Computed defect formation energy and maximum shift of a host atom for oxygen interstitials in crystals that contain iridium

What the table holds is the defect formation energy and maximum shift of a host atom of 10 oxygen interstitials in crystals that contain iridium, and every value comes from a MACE-MPA-0 calculation run in MACE 0.3.16.

| crystal | crystal structure | defect | defect formation energy (eV) | max. shift of a host atom (Å) |
|---|---|---|---|---|
| BaIr2O6 | P-31m | O interstitial, cell of 28 atoms | 0.275 | 0.8 |
| IrSnO4 | I4_1md | O interstitial, cell of 25 atoms | 1.987 | 0.8 |
| Ir3RuO8 | Immm | O interstitial, cell of 25 atoms | 2.824 | 0.7 |
| Ba2IrO4 | I4/mmm | O interstitial, cell of 36 atoms | 0.380 | 0.4 |
| TiAlIr2 | P4/mmm | O interstitial, cell of 33 atoms | -0.081 | 0.4 |
| Pt6RhIr | P-6m2 | O interstitial, cell of 25 atoms | 1.122 | 0.3 |
| HfIr3 | Cu3Au type | O interstitial, cell of 33 atoms | 0.503 | 0.2 |
| Al4CuIr | I422 | O interstitial, cell of 25 atoms | -4.271 | 0.2 |
| Ir | fcc | O interstitial, cell of 28 atoms | 3.770 | 0.1 |
| Ir2P | antifluorite | O interstitial, cell of 25 atoms | 2.447 | 0.1 |

Nothing in the table has a defect formation energy above that of the O interstitial in Ir, 3.770 eV, or below that of the O interstitial in Al4CuIr, -4.271 eV. There is no obvious connection in this table between the defect formation energy of a crystal and its maximum shift of a host atom.

So all defects here are neutral, with energies for atoms exchanged with the pure elements.